## The distance to the site's neighbours, density of states near the Fermi level and change in volume per atom of point defects in crystals that contain strontium

None of the numbers below were measured. The distance to the site's neighbours, density of states near the Fermi level and change in volume per atom of these 12 point defects in crystals that contain strontium were calculated with r2SCAN in VASP.

```
crystal    crystal structure                      defect  mean distance to neighbours (Å)  DOS within 0.4 eV of the Fermi level (states/eV per atom)  change in volume (%)
Sr3CrN3               P6_3/m  Fe-doped, cell of 28 atoms                            1.765                                                      0.203                -0.795
Sr2HfCrO6              Fm-3m  Sc-doped, cell of 40 atoms                            2.024                                                      0.183                 2.493
SrCuSb              P6_3/mmc                      25% Lu                            3.083                                                      0.320                -5.390
SrPdAs              P6_3/mmc  Cd-doped, cell of 24 atoms                            2.576                                                      0.422                 1.380
SrPd2As2              P4/mmm                      25% In                            2.744                                                      0.333                 6.532
SrAl2            cubic Laves                      25% Ba                            3.506                                                      0.483                 2.057
SrAuSi3                 I4mm  As-doped, cell of 25 atoms                            2.660                                                      0.247                 1.368
SrRuO3                I4/mcm                     16.7% N                            1.789                                                      0.290                -0.422
SrAl2GaAs               P3m1  Si-doped, cell of 30 atoms                            2.503                                                      0.210                -0.574
Sr2TiTaO6             P4/mmm                    12.5% Bi                            2.820                                                      0.259                 0.701
SrPd2Ge2              I4/mmm   K-doped, cell of 25 atoms                            3.452                                                      0.503                 0.488
Sr2ZrRuO6               I4/m                     8.33% F                            2.154                                                      0.201                 1.176
```

Of all the crystals here, SrPd2As2 with 25% In has the largest change in volume per atom (6.532 %) and SrCuSb with 25% Lu the smallest (-5.390 %). Sorting the crystals by distance to the site's neighbours does not bring any clear order to their changes in volume per atom. Averaged over the 3 crystals that contain palladium, the change in volume per atom is 2.800 %. Averaged over all the others, it is 0.068 %.